The following table gives minimum optical phonon frequency, elastic constant C12 and maximum zone-centre phonon frequency without LO shift for 11 crystals that contain calcium, as calculated by SevenNet at the SevenNet-l3i5 level. Unlike the other columns, mean atomic mass does not come from the calculations but from the formula.

```
crystal,structure,min. optical phonon at Γ (cm⁻¹),mean atomic mass (u),C12 (GPa),"max. phonon at Γ, no LO shift (cm⁻¹)"
CaTi2GeO6,Fm-3m,-240,30,113,889.8
CaHfSO2,P4/mmm,-200,57,85,487.2
Ca2ZnCdS4,P4/mmm,-138,48,38,290.2
Ca2ZrVS6,P-3m1,-132,41,32,389.7
CaMg2HgS4,R3m,38,52,53,321.1
Ca3In2,P4/mbm,52,70,22,156.9
BaCa2F6,P-3m1,78,37,54,366.4
Ca3MnO4,P4/mmm,79,30,70,489.2
SrCa2P2,P-3m1,99,46,34,253.2
CaHfO2F2,R3m,126,48,105,655.6
CaSc2SnO6,R-3,142,34,94,649.1
```

The largest value of elastic constant C12 belongs to CaTi2GeO6 (113 GPa), the smallest to Ca3In2 (22 GPa). A higher elastic constant C12 mostly goes with a higher maximum zone-centre phonon frequency without LO shift. The tendency does not hold for Ca2ZnCdS4 compared with Ca2ZrVS6. Although Ca2ZnCdS4 has the higher elastic constant C12 (38 GPa, against 32 GPa for Ca2ZrVS6), its maximum zone-centre phonon frequency without LO shift of 290.2 cm⁻¹ is lower than the 389.7 cm⁻¹ of Ca2ZrVS6. Crystals that contain oxygen (5 entries) have a mean elastic constant C12 of 93 GPa, the others one of 39 GPa.

In the phonon tables, imaginary frequencies are listed as negative numbers. Any such entry indicates that the structure is not stable in this form.